# Copper interstitials in crystals that contain nitrogen: maximum shift of a host atom, maximum gap near the Fermi level and defect formation energy

Here are calculated maximum shift of a host atom, maximum gap near the Fermi level and defect formation energy for 7 copper interstitials in crystals that contain nitrogen. The calculations were done with r2SCAN in the unnamed plane-wave code.

<table>
<tr><th>crystal</th><th>crystal structure</th><th>defect</th><th>max. shift of a host atom (Å)</th><th>max. gap near the Fermi level (eV)</th><th>defect formation energy (eV)</th></tr>
<tr><td>AlGa2N3</td><td>Cm</td><td>Cu interstitial, cell of 37 atoms</td><td>0.164</td><td>2.62</td><td>6.601</td></tr>
<tr><td>YSc5In2N8</td><td>R3m</td><td>Cu interstitial, cell of 49 atoms</td><td>0.399</td><td>1.04</td><td>4.842</td></tr>
<tr><td>Zr3N4</td><td>Fd-3m</td><td>Cu interstitial, cell of 29 atoms</td><td>1.285</td><td>0.83</td><td>2.729</td></tr>
<tr><td>GaAlN2</td><td>P3m1</td><td>Cu interstitial, +2% biaxial strain in the (0001) plane, cell of 33 atoms</td><td>0.121</td><td>2.60</td><td>6.153</td></tr>
<tr><td>AlGa3In4N8</td><td>Cm</td><td>Cu interstitial, cell of 33 atoms</td><td>0.690</td><td>1.00</td><td>3.821</td></tr>
<tr><td>CaCN2</td><td>R-3m</td><td>Cu interstitial, cell of 53 atoms</td><td>0.200</td><td>1.98</td><td>3.887</td></tr>
<tr><td>Al3BN4</td><td>Cmc2_1</td><td>Cu interstitial, cell of 33 atoms</td><td>0.829</td><td>2.31</td><td>6.610</td></tr>
</table>

I see a general tendency for a larger maximum gap near the Fermi level to go with a smaller maximum shift of a host atom. One case against the trend: for the Cu interstitial in Al3BN4 the maximum gap near the Fermi level is 2.31 eV and the maximum shift of a host atom is 0.829 Å, for the Cu interstitial in YSc5In2N8 the maximum gap near the Fermi level is 1.04 eV and the maximum shift of a host atom is 0.399 Å. The larger maximum gap near the Fermi level here comes with the larger maximum shift of a host atom. Maximum shift of a host atom ranges from 0.121 Å for the Cu interstitial in GaAlN2 up to 1.285 Å for the Cu interstitial in Zr3N4.